**Crystals that contain gallium: band gap, mean nearest-neighbour distance and formation energy**

The following table gives the band gap, mean nearest-neighbour distance and formation energy for 18 crystals that contain gallium. Every entry is the result of an LDA calculation performed with SIESTA.

```
crystal         structure  band gap (eV)  mean nearest-neighbour distance (Å)  formation energy (eV/atom)
Al5GaN6              P3m1            3.8                                1.885                      -1.757
AlGa6InO12             P1            2.2                                1.855                      -2.256
LiGaSe2            Pna2_1            2.2                                2.418                      -0.919
AlGaCu2S4             I-4            1.5                                2.264                      -0.805
GaInS2                R3m            0.9                                2.428                      -0.685
Al6Ga2Te3Se5           Pm            0.8                                2.500                      -0.523
Al5Ga2InTe3Se5         Pm            0.8                                2.501                      -0.506
Ga2In2AsP3           Pmm2            0.7                                2.422                      -0.268
SrTiGaIr            F-43m            0.4                                2.811                      -0.219
Ga4In2As5P             Cm            0.1                                2.446                      -0.288
Ga4Se3S3             P2/m            0.0                                2.434                      -0.588
GaAuTe2             P-6m2            0.0                                2.709                       0.247
GaInSb2                Cm            0.0                                2.679                      -0.090
GaIn5N6                Cm            0.0                                2.061                      -0.433
Ga2Sb3AsN4           Imm2            0.0                                2.101                      -0.071
GaNiCu               P3m1            0.0                                2.435                      -0.039
Ga3SbAsP             P3m1            0.0                                2.427                      -0.229
Ga4BiSbAsP             Cm            0.0                                2.463                      -0.126
```

I find that band gap and formation energy tend to move in opposite directions: where the band gap is larger, the formation energy is usually lower. Consider SrTiGaIr and Ga4Se3S3. The band gap is 0.4 eV for SrTiGaIr and 0.0 eV for Ga4Se3S3, so SrTiGaIr has the larger band gap. Its formation energy, however, is higher: -0.219 eV/atom, as against -0.588 eV/atom. The 5 crystals that contain aluminium have a mean formation energy of -1.169 eV/atom, the others one of -0.285 eV/atom. The formation energy ranges from -2.256 eV/atom for AlGa6InO12 to 0.247 eV/atom for GaAuTe2.